The table below lists effective electron masses for 9 crystals that contain gallium, calculated with optB88-vdW in SIESTA. All structures had first been relaxed using PBEsol. The mean atomic mass column comes from the formulas, not from the calculations.

| crystal | mean atomic mass (u) | electron mass (mₑ) |
|---|---|---|
| GaIn3O6 (Pm) | 51 | 0.15 |
| AlGa2InO6 (Cm) | 38 | 0.25 |
| Ba4AlGa3Si4H4 (P3m1) | 56 | 0.29 |
| Sr6GaAs5 (P6_3/mcm) | 81 | 0.30 |
| Ga3InCu4O8 (P-3m1) | 44 | 0.49 |
| Ga2O3 (C2/m) | 37 | 0.23 |
| AlGa3In2N6 (P31m) | 46 | 0.15 |
| Ga3As2P (P3m1) | 65 | 0.08 |
| GaBPN (P3m1) | 31 | 0.24 |

Knowing the mean atomic mass of a crystal here says little about its effective electron mass. The effective electron mass is largest for Ga3InCu4O8, with 0.49 mₑ, and smallest for Ga3As2P, with 0.08 mₑ.